**Table of outward shift of the neighbours and maximum shift of a host atom: arsenic vacancies**

The outward shift of the neighbours and maximum shift of a host atom of 11 arsenic vacancies were computed with SevenNet 0.13.0, using SevenNet-l3i5, and are shown in the following table.

| crystal | crystal structure | defect | mean outward shift of neighbours (Å) | max. shift of a host atom (Å) |
|---|---|---|---|---|
| GaInBiAs | R3m | As vacancy, cell of 27 atoms | -0.49 | 1.345 |
| Al2Ga3Sb3As2 | Imm2 | As vacancy, cell of 29 atoms | -0.49 | 1.370 |
| Ga2AsN | P3m1 | As vacancy, cell of 35 atoms | -0.39 | 0.482 |
| Al6SbAs5 | P31m | As vacancy (site 1 of 2), cell of 35 atoms | -0.36 | 0.873 |
| Al7As6P | R3m | As vacancy (site 4 of 6), cell of 41 atoms | -0.32 | 0.355 |
| Mn2Cu2SbAs | P4mm | As vacancy, cell of 23 atoms | -0.26 | 2.156 |
| AlInAsP | Cc | As vacancy, cell of 31 atoms | -0.17 | 0.721 |
| In3AsP2 | P3m1 | As vacancy, cell of 23 atoms | -0.15 | 0.164 |
| Ga4InAs5 | R3m | As vacancy (site 3 of 5), cell of 29 atoms | 0.00 | 0.031 |
| AlIn2AsP2 | Imm2 | As vacancy, cell of 29 atoms | 0.02 | 0.241 |
| AlAs | NiAs type | As vacancy, cell of 71 atoms | 0.21 | 0.207 |

Crystals with a larger maximum shift of a host atom mostly have a smaller outward shift of the neighbours. The tendency does not hold for the As vacancy in Mn2Cu2SbAs and the As vacancy in Ga2AsN. With 2.156 Å against 0.482 Å, the As vacancy in Mn2Cu2SbAs has the larger maximum shift of a host atom, but with -0.26 Å against -0.39 Å, its outward shift of the neighbours is larger.